Gallium-doped crystals: substitution energy, change in volume per atom, density of states near the Fermi level and distance to the site's neighbours

This memo covers 8 gallium-doped crystals. For each, substitution energy, change in volume per atom, density of states near the Fermi level and distance to the site's neighbours were calculated with rVV10, using the unnamed plane-wave code.

| crystal | crystal structure | defect | substitution energy (eV) | change in volume (%) | DOS within 0.4 eV of the Fermi level (states/eV per atom) | mean distance to neighbours (Å) |
|---|---|---|---|---|---|---|
| TiTe2 | CdI2 type | Ga-doped, cell of 27 atoms | 2.0 | 1.254 | 0.575 | 2.880 |
| WMoSn2S8 | Pmm2 | Ga-doped, cell of 24 atoms | 0.0 | -0.486 | 0.381 | 2.623 |
| HgSnTeSe | Pm | Ga-doped, −1.6% biaxial strain in the (100) plane, cell of 32 atoms | -0.5 | -0.780 | 0.360 | 2.993 |
| In3Te4 | R-3m | Ga-doped, cell of 28 atoms | 0.2 | -1.022 | 0.341 | 3.047 |
| Nb2Sn2SeS7 | P3m1 | Ga-doped, cell of 36 atoms | 1.7 | 1.363 | 0.305 | 2.602 |
| PtSnSe4 | P-3m1 | Ga-doped, cell of 24 atoms | 0.0 | -2.786 | 0.223 | 2.678 |
| Nb2PdSe2S4 | C2/m | Ga-doped, cell of 45 atoms | 0.5 | 0.598 | 0.187 | 2.467 |
| CuSn3O4 | P4mm | Ga-doped, cell of 32 atoms | -1.4 | 3.069 | 0.123 | 1.953 |

In most cases, a higher density of states near the Fermi level goes with a larger distance to the site's neighbours. Ga-doped TiTe2 and Ga-doped In3Te4 do not fit. With 0.575 states/eV per atom against 0.341 states/eV per atom, Ga-doped TiTe2 has the higher density of states near the Fermi level. Its distance to the site's neighbours, 2.880 Å, is nonetheless smaller than that of Ga-doped In3Te4, 3.047 Å.

The defects are neutral. Their energies are for atoms exchanged with the pure elements.